### Lattice parameter a and formation energy computed for crystals of space group P-62m that contain rhodium

The following table gives calculated lattice parameter a and formation energy for 6 crystals of space group P-62m that contain rhodium. The calculations used r2SCAN and were carried out with VASP 6.6.1.

```
crystal   a (Å)  formation energy (eV/atom)
CuRhAs   6.4678                       -0.21
HfRhSn   6.8057                       -0.59
HfRhGe   6.5694                       -0.94
ThAlRh   7.1625                       -0.96
ThGaRh   7.1849                       -0.97
HfRhSi   6.4436                       -1.10
```

The lattice parameter a ranges from 6.4436 Å for HfRhSi to 7.1849 Å for ThGaRh. The values of the formation energy and of the lattice parameter a appear unrelated across these crystals. For HfRhSi 6.4436 Å, HfRhGe 6.5694 Å, HfRhSn 6.8057 Å, where one element descends its group, every step brings an increase in the lattice parameter a.